For 13 crystals that contain nickel, the table gives the maximum zone-centre phonon frequency without LO shift, minimum optical phonon frequency, volume per atom and transverse speed of sound obtained from EAM calculations in LAMMPS 22 Jul 2025.

```json
[
  {"crystal": "FeCo2Ni", "structure": "R-3m", "max. phonon at Γ, no LO shift (cm⁻¹)": 308, "min. optical phonon at Γ (cm⁻¹)": 86.60, "volume per atom (Å³)": 11.15, "transverse speed of sound (km/s)": 2.57},
  {"crystal": "Fe2CoNi2", "structure": "I4mm", "max. phonon at Γ, no LO shift (cm⁻¹)": 290, "min. optical phonon at Γ (cm⁻¹)": 126.62, "volume per atom (Å³)": 11.23, "transverse speed of sound (km/s)": 2.51},
  {"crystal": "Fe3Co2Ni", "structure": "P4/mmm", "max. phonon at Γ, no LO shift (cm⁻¹)": 282, "min. optical phonon at Γ (cm⁻¹)": 141.46, "volume per atom (Å³)": 11.42, "transverse speed of sound (km/s)": 2.66},
  {"crystal": "Fe3CoNiPt", "structure": "P3m1", "max. phonon at Γ, no LO shift (cm⁻¹)": 296, "min. optical phonon at Γ (cm⁻¹)": 125.72, "volume per atom (Å³)": 11.46, "transverse speed of sound (km/s)": 2.55},
  {"crystal": "Fe3Ni2Pt", "structure": "Cmmm", "max. phonon at Γ, no LO shift (cm⁻¹)": 285, "min. optical phonon at Γ (cm⁻¹)": 124.46, "volume per atom (Å³)": 11.54, "transverse speed of sound (km/s)": 1.98},
  {"crystal": "CoNiCuPt", "structure": "Pmmm", "max. phonon at Γ, no LO shift (cm⁻¹)": 282, "min. optical phonon at Γ (cm⁻¹)": 145.99, "volume per atom (Å³)": 11.71, "transverse speed of sound (km/s)": 2.10},
  {"crystal": "Fe2Ni3Pt3", "structure": "P-4m2", "max. phonon at Γ, no LO shift (cm⁻¹)": 261, "min. optical phonon at Γ (cm⁻¹)": 87.27, "volume per atom (Å³)": 12.17, "transverse speed of sound (km/s)": 1.89},
  {"crystal": "FeNi2Pd", "structure": "Pmm2", "max. phonon at Γ, no LO shift (cm⁻¹)": 277, "min. optical phonon at Γ (cm⁻¹)": 113.35, "volume per atom (Å³)": 12.23, "transverse speed of sound (km/s)": 2.31},
  {"crystal": "Fe2Ni2PdPt3", "structure": "Pmm2", "max. phonon at Γ, no LO shift (cm⁻¹)": 251, "min. optical phonon at Γ (cm⁻¹)": 85.68, "volume per atom (Å³)": 12.79, "transverse speed of sound (km/s)": 1.93},
  {"crystal": "CoNiPdPt", "structure": "Pm", "max. phonon at Γ, no LO shift (cm⁻¹)": 259, "min. optical phonon at Γ (cm⁻¹)": 76.05, "volume per atom (Å³)": 12.86, "transverse speed of sound (km/s)": 2.10},
  {"crystal": "NiPd", "structure": "P4/mmm", "max. phonon at Γ, no LO shift (cm⁻¹)": 254, "min. optical phonon at Γ (cm⁻¹)": 167.23, "volume per atom (Å³)": 13.13, "transverse speed of sound (km/s)": 2.18},
  {"crystal": "NiPd", "structure": "P3m1", "max. phonon at Γ, no LO shift (cm⁻¹)": 271, "min. optical phonon at Γ (cm⁻¹)": 48.53, "volume per atom (Å³)": 13.18, "transverse speed of sound (km/s)": 2.21},
  {"crystal": "Ni2PdPt2", "structure": "Imm2", "max. phonon at Γ, no LO shift (cm⁻¹)": 240, "min. optical phonon at Γ (cm⁻¹)": 66.84, "volume per atom (Å³)": 13.30, "transverse speed of sound (km/s)": 1.84}
]
```

Where the maximum zone-centre phonon frequency without LO shift is higher, the transverse speed of sound is usually higher too. With a maximum zone-centre phonon frequency without LO shift of 285 cm⁻¹, Fe3Ni2Pt exceeds NiPd (P3m1) (271 cm⁻¹) in this respect, yet the transverse speed of sound of Fe3Ni2Pt, 1.98 km/s, is lower than that of NiPd (P3m1), 2.21 km/s. Likewise, Fe2CoNi2 has a higher maximum zone-centre phonon frequency without LO shift than Fe3Co2Ni (290 cm⁻¹ and 282 cm⁻¹, respectively), but the transverse speed of sound of Fe2CoNi2 is lower, at 2.51 km/s against 2.66 km/s. The highest transverse speed of sound in the table belongs to Fe3Co2Ni (2.66 km/s), the lowest to Ni2PdPt2 (1.84 km/s). Of the entries, 6 contain cobalt, and their mean transverse speed of sound is 2.42 km/s, compared with 2.05 km/s for the remaining crystals.